The table lists the density, mean nearest-neighbour distance and band gap of 9 crystals that contain scandium, as calculated with r2SCAN in the unnamed plane-wave code.

```
crystal            density (g/cm³)  mean nearest-neighbour distance (Å)  band gap (eV)
YSc2Al2N5 (R3m)                4.7                               2.1779           0.71
Sc3GaN4 (C2/m)                 4.9                               2.1677           0.93
LaScGa2O6 (I-42m)              6.3                               2.0246           3.61
Sc3N2 (R-3m)                   3.8                               2.2040           0.00
Sc3InC (Pm-3m)                 4.6                               2.4595           0.00
Y2Sc3Al3N8 (Pmm2)              4.7                               2.1512           0.88
Sc2GaP3 (P-6m2)                3.8                               2.6367           0.00
LaLuSc2O6 (I-42m)              6.6                               2.1206           3.93
ScAlBi2O6 (R3)                 7.4                               2.0313           2.15
```

In general, the density is higher where the band gap is larger. LaScGa2O6 and ScAlBi2O6 go against this. Although the band gap of LaScGa2O6 (3.61 eV) is larger than that of ScAlBi2O6 (2.15 eV), a lower density is obtained for LaScGa2O6: 6.3 g/cm³ against 7.4 g/cm³. Averaged over the 3 crystals that contain oxygen, the density is 6.8 g/cm³. For the remaining crystals, the average is 4.4 g/cm³.